The distance to the site's neighbours and density of states near the Fermi level given below for 19 point defects in crystals that contain zirconium were obtained from LDA calculations performed with VASP.

```
crystal	crystal structure	defect	mean distance to neighbours (Å)	DOS within 0.4 eV of the Fermi level (states/eV per atom)
Zr2Hf5N7	Immm	7.14% O	2.31	0.30
ZrHf3N4	Imm2	8.33% Pb	2.44	0.25
ZrNbCN	R3m	25% S	2.47	0.24
LiZrSiP	P4/nmm	Zn-doped, cell of 32 atoms	2.48	0.22
Zr2HfN3	P-3m1	16.7% F	2.50	0.39
ZrHfTiN3	P3m1	16.7% F	2.51	0.45
Sc2ZrAs2Se2	Pmmm	S-doped, cell of 28 atoms	2.58	0.36
ZrTi3Si4	Pm	W-doped, cell of 32 atoms	2.61	0.41
ZrTiSi2	P2_1/m	25% Ta	2.65	0.38
ZrPtSi2	Pmn2_1	6.25% As	2.72	0.36
Zr4As5P3	Pm	20% Sb	2.80	0.20
ZrCo2	cubic Laves	Sc-doped, cell of 24 atoms	2.82	1.18
ZrS	P4/nmm	Te-doped, cell of 32 atoms	2.82	0.57
Zr3Ag3Sn2	P4mm	25% Al	2.93	0.49
ZrHf2Al	Pmm2	Ta-doped, cell of 32 atoms	3.00	0.89
Mg3Zr3Tl2	Amm2	8.33% Nb	3.08	0.70
ZrTiPb2	Pmma	25% W	3.14	0.70
Zr3Hf	P6_3/mmc	16.7% Na	3.15	1.10
Zr5SiSb3	P6_3/mcm	8.33% Sn	3.16	0.45
```

- The values of density of states near the Fermi level span the interval between 0.20 states/eV per atom, for Zr4As5P3 with 20% Sb, and 1.18 states/eV per atom, for Sc-doped ZrCo2.
- On the whole, the distance to the site's neighbours tends to be larger where the density of states near the Fermi level is higher.
- Sc-doped ZrCo2 and Zr5SiSb3 with 8.33% Sn depart from this trend: Sc-doped ZrCo2 has the higher density of states near the Fermi level (1.18 states/eV per atom against 0.45 states/eV per atom), yet its distance to the site's neighbours is smaller (2.82 Å against 3.16 Å).
- Zr2HfN3 with 16.7% F and Zr4As5P3 with 20% Sb also run counter to the trend: although the density of states near the Fermi level of Zr2HfN3 with 16.7% F is higher (0.39 states/eV per atom compared with 0.20 states/eV per atom), its distance to the site's neighbours, at 2.50 Å, is smaller than that of Zr4As5P3 with 20% Sb, at 2.80 Å.